# Maximum atomic spin moment, change in volume per atom, distance to the site's neighbours and maximum gap near the Fermi level in a set of point defects in crystals that contain nickel

Below are the maximum atomic spin moment, change in volume per atom, distance to the site's neighbours and maximum gap near the Fermi level of 6 point defects in crystals that contain nickel. We calculated them with HSE06, using the unnamed code.

| crystal | crystal structure | defect | max. spin moment of an atom (μB) | change in volume (%) | mean distance to neighbours (Å) | max. gap near the Fermi level (eV) |
|---|---|---|---|---|---|---|
| BaNi2As2O8 | R-3 | P-doped, cell of 52 atoms | 1.754 | -1.0 | 1.5468 | 4.802 |
| Ni2SiO4 | spinel | Pt-doped, cell of 28 atoms | 1.755 | 3.7 | 2.2208 | 2.333 |
| GeNi2O4 | spinel | Pb-doped, cell of 28 atoms | 1.732 | 4.3 | 2.0402 | 2.220 |
| Ca2NiN2 | I4/mmm | O-doped, cell of 30 atoms | 1.320 | -0.6 | 1.8656 | 2.043 |
| NiO | R-3m | Si-doped, cell of 64 atoms | 1.706 | 1.6 | 2.1855 | 1.707 |
| BaNiO2 | Cmcm | 25% Al | 0.595 | 0.6 | 1.8398 | 1.556 |

- Here change in volume per atom and distance to the site's neighbours mostly rise together. A larger change in volume per atom usually comes with a larger distance to the site's neighbours.
- Pb-doped GeNi2O4 and Pt-doped Ni2SiO4 break the pattern. With 4.3 % against 3.7 %, Pb-doped GeNi2O4 has the larger change in volume per atom. Its distance to the site's neighbours of 2.0402 Å is smaller than the 2.2208 Å of Pt-doped Ni2SiO4.
- Pb-doped GeNi2O4 has the largest change in volume per atom in the table, at 4.3 %. P-doped BaNi2As2O8 has the smallest change in volume per atom, at -1.0 %.